Here we compare 8 crystals of three elements by their elastic constant C13, Grüneisen parameter and elastic constant C12. The values are not measured but calculated, with PET-OMAD-S in UPET.

```
crystal           C13 (GPa)  Grüneisen parameter at 300 K  C12 (GPa)
Ga2CdSe4 (I-4)           29                          0.62      22.46
Zn2SeS (P3m1)            40                          0.79      53.22
PbSb2O6 (P-31m)          56                          0.82     108.05
MgGeN2 (R3m)             61                          0.97      97.94
NaSbO3 (R-3)             26                          1.22      89.73
Rb3VO8 (I-42m)           18                          1.64      21.84
CaPbTe2 (P4/mmm)         10                          1.65      42.39
NaYS2 (R-3m)             24                          1.97      28.12
```

The elastic constant C12 ranges from 21.84 GPa for Rb3VO8 to 108.05 GPa for PbSb2O6. There is a tendency for elastic constant C13 and elastic constant C12 to go together: a higher elastic constant C13 generally comes with a higher elastic constant C12. An exception is Ga2CdSe4: its elastic constant C13 is higher than that of CaPbTe2 (29 GPa against 10 GPa), yet its elastic constant C12 is lower (22.46 GPa against 42.39 GPa).